## Effective electron mass and maximum zone-centre phonon frequency without LO shift of crystals of space group Cm that contain carbon

Using tblite, I obtained the effective electron mass and maximum zone-centre phonon frequency without LO shift of 6 crystals of space group Cm that contain carbon at the GFN1-xTB level. These calculated values are listed in the table. Unlike the other columns, the mean atomic mass is not a result of the calculations but is fixed by the formula.

| crystal | electron mass (mₑ) | mean atomic mass (u) | max. phonon at Γ, no LO shift (cm⁻¹) |
|---|---|---|---|
| Si4PbC5 | 0.39 | 38 | 838.4 |
| Si5PbC6 | 0.40 | 35 | 853.5 |
| Si4GeC5 | 0.41 | 25 | 743.1 |
| Si4SnC5 | 0.43 | 29 | 832.8 |
| Ge3C5 | 0.48 | 35 | 1469.7 |
| Si3PbC4 | 0.59 | 42 | 799.1 |

Of the crystals in the table, Ge3C5 has the highest maximum zone-centre phonon frequency without LO shift, 1469.7 cm⁻¹, and Si4GeC5 has the lowest, 743.1 cm⁻¹. In this table I find no clear relation between the maximum zone-centre phonon frequency without LO shift and the mean atomic mass. Along Si4GeC5 743.1 cm⁻¹, Si4SnC5 832.8 cm⁻¹, Si4PbC5 838.4 cm⁻¹, where one element descends its group, each step brings a rise in the maximum zone-centre phonon frequency without LO shift.